Calculated surface energy and mean nearest-neighbour distance: films that contain zirconium

Each row is one of 15 films that contain zirconium, with its surface energy and mean nearest-neighbour distance as calculated with MACE-MPA-0 in MACE.

```
crystal         crystal structure    film  surface energy (J/m²)  mean nearest-neighbour distance (Å)
BaZrO2(11-20)                 R3m   7.5 Å                  0.039                                 2.15
ZrSe2(100)                 P2_1/c  12.8 Å                  0.321                                 2.66
Ba2ZrO4(001)               I4/mmm  13.4 Å                  0.580                                 2.30
ZrHfTi2O8(010)               Imm2  10.1 Å                  0.666                                 1.93
ZrSnTe(100)                P4/nmm   6.2 Å                  0.852                                 2.95
ZrGeO4(001)                I4_1/a   7.9 Å                  0.894                                 1.86
SrZrO3(100)                  Pnma   8.8 Å                  1.093                                 2.14
Sr2ZrHfO6(001)             P2_1/c  11.7 Å                  1.162                                 2.13
ZrTiO4(010)                    Pc  10.0 Å                  1.216                                 1.91
ZrHfO4(001)                P2_1/c  10.8 Å                  1.276                                 2.03
ZrHf2CN2(001)              I4/mmm  20.8 Å                  1.381                                 2.25
ZrHfZn(110)                  I4mm   9.1 Å                  1.617                                 2.87
Zr2Fe(101)                 I4/mcm   6.3 Å                  1.797                                 2.56
ZrHfN2(11-20)               P-6m2   7.9 Å                  2.180                                 2.18
ZrWC2(11-20)                P-6m2   7.6 Å                  2.526                                 2.12
```

Of all the crystals here, ZrSnTe(100) gives the largest mean nearest-neighbour distance, 2.95 Å, and ZrGeO4(001) the smallest mean nearest-neighbour distance, 1.86 Å. There is no obvious connection in this table between the surface energy of a crystal and its mean nearest-neighbour distance.